Results for crystals of space group P3m1: c-axis phonon-limited resistivity at 300 K and mean nearest-neighbour distance

Using the unnamed code at the r2SCAN level, the c-axis phonon-limited resistivity at 300 K and mean nearest-neighbour distance were computed for 8 crystals of space group P3m1, and the table below reports them.

```
crystal    c-axis phonon-limited resistivity at 300 K (μΩ cm)  mean nearest-neighbour distance (Å)
Ta3VCN3                                                223.51                               2.1784
NbVN2                                                   80.35                               1.8964
TaMo2CN2                                                42.12                               2.1817
NbWCN                                                   33.12                               2.1936
ZrHfCN                                                  19.96                               2.2991
AlAg                                                     9.48                               2.7489
In3NiCu                                                  8.94                               2.6327
Al3CoNiRu                                                7.99                               2.4732
```

The largest mean nearest-neighbour distance in this set belongs to AlAg (2.7489 Å), and the smallest mean nearest-neighbour distance belongs to NbVN2 (1.8964 Å). Across the table, crystals with a larger mean nearest-neighbour distance mostly have a lower c-axis phonon-limited resistivity at 300 K, although the link is not strict. Not every pair fits the tendency. The mean nearest-neighbour distance of AlAg (2.7489 Å) is larger than that of Al3CoNiRu (2.4732 Å), but the c-axis phonon-limited resistivity at 300 K of AlAg, 9.48 μΩ cm, is higher than the 7.99 μΩ cm found for Al3CoNiRu. A similar mean nearest-neighbour distance, 2.1784 Å for Ta3VCN3 and 2.1936 Å for NbWCN, does not lead to a similar c-axis phonon-limited resistivity at 300 K here: the values are 223.51 μΩ cm and 33.12 μΩ cm.